Outward shift of the neighbours, maximum shift of a host atom and defect formation energy, calculated with PET-OMat-S in UPET, for 9 germanium vacancies. Values are below.

| crystal | crystal structure | defect | mean outward shift of neighbours (Å) | max. shift of a host atom (Å) | defect formation energy (eV) |
|---|---|---|---|---|---|
| Ca2Ge | antifluorite | Ge vacancy, cell of 47 atoms | 0.081 | 0.1 | 2.605 |
| MoSiGe | I4mm | Ge vacancy, cell of 26 atoms | -0.006 | 0.2 | 1.899 |
| Ge2SiN4 | Pm | Ge vacancy (site 3 of 4), cell of 27 atoms | -0.021 | 0.2 | 8.693 |
| TiPdGe | P-62m | Ge vacancy (next to 3 Pd and 6 Ti), cell of 26 atoms | -0.058 | 0.6 | 2.566 |
| K3AuGe4 | Pmmn | Ge vacancy (site 2 of 2), cell of 31 atoms | -0.076 | 0.4 | 1.344 |
| Si5Ge3 | Amm2 | Ge vacancy (site 1 of 2), +4.5% biaxial strain in the (001) plane, cell of 31 atoms | -0.207 | 0.2 | 3.502 |
| Ge3Sn | P3m1 | Ge vacancy (site 2 of 9), cell of 35 atoms | -0.347 | 0.5 | 2.122 |
| Si2GeSnC2 | P3m1 | Ge vacancy (site 1 of 2), cell of 47 atoms | -0.450 | 0.5 | -0.110 |
| SiGe2 | Pmn2_1 | Ge vacancy (next to 4 Si), cell of 23 atoms | -0.624 | 2.2 | 2.619 |

Maximum shift of a host atom runs from 0.1 Å for the Ge vacancy in Ca2Ge up to 2.2 Å for the Ge vacancy in SiGe2. Maximum shift of a host atom and outward shift of the neighbours tend to move in opposite directions here. There are exceptions. The Ge vacancy in TiPdGe and the Ge vacancy in Si5Ge3 go against this. Maximum shift of a host atom: 0.6 Å for the Ge vacancy in TiPdGe, 0.2 Å for the Ge vacancy in Si5Ge3. Outward shift of the neighbours: -0.058 Å for the Ge vacancy in TiPdGe, -0.207 Å for the Ge vacancy in Si5Ge3. So the Ge vacancy in TiPdGe has the larger maximum shift of a host atom but the larger outward shift of the neighbours. Defect energies are for atoms exchanged with the pure elements. The defects carry no charge.